Mean nearest-neighbour distance and c-axis Drude plasma energy across crystals of space group P4/mmm that contain copper

We calculated the mean nearest-neighbour distance and c-axis Drude plasma energy of 17 crystals of space group P4/mmm that contain copper with r2SCAN, using the unnamed code, and collect the values below.

| crystal | mean nearest-neighbour distance (Å) | c-axis Drude plasma energy (eV) |
|---|---|---|
| InCuSn2 | 3.143 | 8.807 |
| Nb2CuRu | 2.723 | 3.193 |
| AlNi2Cu | 2.478 | 4.997 |
| InCu2Au | 2.738 | 8.517 |
| Zn2CuPd | 2.561 | 8.337 |
| InNiCu2 | 2.620 | 5.814 |
| Al2CuRu3 | 2.566 | 4.865 |
| Y3Zn2Cu | 3.041 | 3.529 |
| InNi2Cu | 2.604 | 5.573 |
| Sc2GaCu | 2.855 | 4.600 |
| Al2CuRh3 | 2.544 | 4.311 |
| Ti2AlCu | 2.725 | 3.070 |
| AlCu | 2.573 | 8.666 |
| ZnNiCu2 | 2.508 | 4.473 |
| NiCu | 2.469 | 5.503 |
| Cu2AgIr | 2.603 | 6.189 |
| Ta2CuW | 2.743 | 5.286 |

At the top of the mean nearest-neighbour distance range stands InCuSn2 with 3.143 Å. At the bottom stands NiCu with 2.469 Å. Sorting the crystals by mean nearest-neighbour distance gives no recognizable pattern in the c-axis Drude plasma energy. Nb2CuRu and InCu2Au have nearly the same mean nearest-neighbour distance, 2.723 Å and 2.738 Å, but clearly different c-axis Drude plasma energies, 3.193 eV and 8.517 eV.